**Calculated values of mean nearest-neighbour distance and band gap across crystals of space group Fm-3m**

The table below collects the mean nearest-neighbour distance and band gap for 13 crystals of space group Fm-3m. Every value comes from a PBEsol calculation carried out in the unnamed plane-wave code.

```
crystal	mean nearest-neighbour distance (Å)	band gap (eV)
Sr2HfTiO6	2.1321	2.5
Ba2MgTeO6	2.1446	2.1
Cs2WBr6	2.7881	0.0
CaZrF6	2.0392	7.0
Cu3Pt	2.5253	0.0
Sc6Ga2O	2.3533	0.0
Cs2PtBr6	2.7609	1.3
Sr2MgTeO6	2.1066	2.6
Cs2OsBr6	2.7598	0.0
Ca2MgTeO6	2.0812	2.9
PaBa2YO6	2.3486	3.6
Cs2NaInF6	2.3282	5.5
Cs2YCuBr6	2.8838	2.3
```

The band gaps and mean nearest-neighbour distances in the table broadly move in opposite directions, so that a crystal with a larger band gap usually has a smaller mean nearest-neighbour distance. An example that runs the other way is Cs2YCuBr6, whose band gap of 2.3 eV is larger than the 0.0 eV of Sc6Ga2O, while its mean nearest-neighbour distance, 2.8838 Å, is larger than the 2.3533 Å found for Sc6Ga2O. The mean nearest-neighbour distance is largest for Cs2YCuBr6, with 2.8838 Å, and smallest for CaZrF6, with 2.0392 Å. The mean nearest-neighbour distance increases throughout the series Ca2MgTeO6 2.0812 Å, Sr2MgTeO6 2.1066 Å, Ba2MgTeO6 2.1446 Å, in which only one element changes, going down its group. Whether every crystal in this set can be made is not something these calculations reveal, and some of the structures exist only on paper.